Calculations with PBE in GPAW gave the surface energy and band gap of the 6 films that contain iodine shown below.

| crystal | crystal structure | film | surface energy (J/m²) | band gap (eV) |
|---|---|---|---|---|
| Cu2ICl(010) | Pmc2_1 | 7.0 Å | −0.004 | 1.7 |
| Mg2AsI(11-20) | R3m | 8.8 Å | 0.253 | 1.3 |
| SrLaI4(001) | C2/c | 12.4 Å | 0.254 | 0.2 |
| ScCu2IN2(100) | I-4m2 | 4.0 Å | 0.300 | 0.0 |
| Sr2H3I(11-20) | P-3m1 | 8.5 Å | 0.375 | 2.6 |
| Y3C2I(11-20) | P-3m1 | 7.5 Å | 1.131 | 0.5 |

No clear relation between surface energy and band gap is apparent in this table. Of all entries, Y3C2I(11-20) has the highest surface energy, at 1.131 J/m². Cu2ICl(010) has the lowest, at −0.004 J/m².